### Films with (11-20) faces: surface energy and mean nearest-neighbour distance

For 7 films with (11-20) faces, we calculate the surface energy and mean nearest-neighbour distance with PET-OMAD-S, running the calculations in UPET 0.3.1, and collect the results in the table below.

<table>
<tr><th>crystal</th><th>crystal structure</th><th>film</th><th>surface energy (J/m²)</th><th>mean nearest-neighbour distance (Å)</th></tr>
<tr><td>Al(11-20)</td><td>hcp</td><td>21.5 Å</td><td>1.09</td><td>2.78</td></tr>
<tr><td>InAs(11-20)</td><td>wurtzite</td><td>8.5 Å</td><td>0.47</td><td>2.61</td></tr>
<tr><td>In3SbAsP(11-20)</td><td>P3m1</td><td>8.7 Å</td><td>0.47</td><td>2.61</td></tr>
<tr><td>GeS(11-20)</td><td>R3m</td><td>9.4 Å</td><td>0.45</td><td>2.39</td></tr>
<tr><td>MgZnCd2S4(11-20)</td><td>P3m1</td><td>6.0 Å</td><td>0.44</td><td>2.38</td></tr>
<tr><td>MgHg4S5(11-20)</td><td>R3m</td><td>6.3 Å</td><td>0.33</td><td>2.45</td></tr>
<tr><td>AlGaAsN(11-20)</td><td>R3m</td><td>7.0 Å</td><td>0.24</td><td>2.02</td></tr>
</table>

No crystal here has a mean nearest-neighbour distance above that of Al(11-20), 2.78 Å, and none falls below that of AlGaAsN(11-20), 2.02 Å. Where the surface energy is higher, the mean nearest-neighbour distance tends to be larger too. Compare GeS(11-20) with MgHg4S5(11-20). The surface energy is higher for GeS(11-20), 0.45 J/m² against 0.33 J/m², and still the mean nearest-neighbour distance of GeS(11-20) is smaller: 2.39 Å against 2.45 Å.